**Substitution energy, distance to the site's neighbours and change in volume per atom computed for point defects in crystals that contain selenium**

GPAW 26.7.0 was used to calculate substitution energy, distance to the site's neighbours and change in volume per atom at the PBE+D3(BJ) level for 9 point defects in crystals that contain selenium, and the table reports the values obtained.

```
crystal      crystal structure                      defect  substitution energy (eV)  mean distance to neighbours (Å)  change in volume (%)
NbWSe2S2                  P3m1  Cr-doped, cell of 24 atoms                      1.08                            2.418                 −1.62
Ga2In2TeSe3               P3m1  Mn-doped, cell of 32 atoms                      0.93                            2.474                 −1.43
WMoSeS3                   P3m1  Nb-doped, cell of 36 atoms                     −0.66                            2.494                  0.38
TaSe2                 P6_3/mmc  Bi-doped, cell of 24 atoms                      1.84                            3.062                  0.43
TiSn2Se6                 P-3m1  Ga-doped, cell of 36 atoms                      0.24                            2.611                 −2.49
ZrTiTe2Se2                  Pm  As-doped, cell of 24 atoms                      1.33                            2.556                 −0.84
GaIn3TeSe3                P3m1  Bi-doped, cell of 32 atoms                      1.89                            2.849                  1.50
Ga3InSe4                  P3m1  Sn-doped, cell of 48 atoms                      1.11                            2.698                  0.31
NbWTe2Se2                 P3m1   I-doped, cell of 24 atoms                     −0.73                            2.818                  0.58
```

- The largest value of change in volume per atom is found for Bi-doped GaIn3TeSe3, the smallest for Ga-doped TiSn2Se6. The two values are 1.50 % and −2.49 %.
- Crystals with a larger distance to the site's neighbours mostly have a larger change in volume per atom as well.
- The tendency does not hold for Ga-doped TiSn2Se6 compared with Mn-doped Ga2In2TeSe3. Although the distance to the site's neighbours of Ga-doped TiSn2Se6 is larger (2.611 Å against 2.474 Å), its change in volume per atom, −2.49 %, is smaller than the −1.43 % of Mn-doped Ga2In2TeSe3.
- The distance to the site's neighbours is almost equal for Mn-doped Ga2In2TeSe3 (2.474 Å) and Nb-doped WMoSeS3 (2.494 Å). The change in volume per atom, however, differs clearly: −1.43 % against 0.38 %.

The defects carry no charge, and the pure elements serve as the reservoirs for exchanged atoms.